We used UPET with PET-OMat-S to calculate the mean nearest-neighbour distance and minimum optical phonon frequency of 15 crystals of space group C2/m that contain bismuth. The table shows the values.

```
crystal,mean nearest-neighbour distance (Å),min. optical phonon at Γ (cm⁻¹)
Co2AuBiO4,2.03,54.17
FeRuBi2O6,2.05,-242.06
TaPb2BiO6,2.15,-44.70
YSc8Ga2BiN12,2.23,-190.36
ScBiN2,2.28,44.23
Pb2BiPS6,2.47,-92.62
Pb2BiAsS6,2.58,-68.52
In2Ag2Au3Bi3,2.87,-25.29
K2BiSbS4,2.91,-48.09
Bi3Sb4Br3,2.95,-50.15
LiTl2Bi3Se6,2.98,-80.68
In2Ag3Bi2,2.99,24.06
Bi3Sb4I3,3.07,-50.31
Tl2BiSbTe4,3.21,29.36
K2BiSbTe4,3.24,42.56
```

In this set, the mean nearest-neighbour distance does not follow the minimum optical phonon frequency in any clear way. At 54.17 cm⁻¹, the minimum optical phonon frequency of Co2AuBiO4 is the highest in the set. The minimum optical phonon frequency of FeRuBi2O6 is the lowest, at -242.06 cm⁻¹. We report imaginary phonon frequencies as negative values. Their presence indicates that the structure does not remain stable in this form.